### Calculated volume per atom and density for crystals with the wurtzite structure

Here are 7 crystals with the wurtzite structure together with their volume per atom and density. These values are calculated, not measured: the method is PBEsol+D3(BJ)+ATM, and the program is GPAW 26.7.0. The mean atomic mass needs no calculation of the electronic structure. The formula is enough to give it.

| crystal | mean atomic mass (u) | volume per atom (Å³) | density (g/cm³) |
|---|---|---|---|
| BN | 12.41 | 5.8 | 3.5 |
| SiC | 20.05 | 10.2 | 3.2 |
| ZnO | 40.69 | 11.6 | 5.8 |
| ZnS | 48.72 | 18.8 | 4.3 |
| MgS | 28.18 | 22.0 | 2.1 |
| CdS | 72.23 | 24.0 | 5.0 |
| CdSe | 95.69 | 27.3 | 5.8 |

The largest volume per atom in the table belongs to CdSe (27.3 Å³). The smallest belongs to BN (5.8 Å³). As a rule, volume per atom and mean atomic mass move together in this table. A larger volume per atom tends to come with a higher mean atomic mass, though not in every case. An exception appears with MgS and ZnO. Although MgS has the larger volume per atom (22.0 Å³ against 11.6 Å³), its mean atomic mass of 28.18 u is lower than the 40.69 u of ZnO. Among the crystals, 3 contain sulfur. Their volume per atom averages 21.6 Å³, and that of the other crystals averages 13.7 Å³.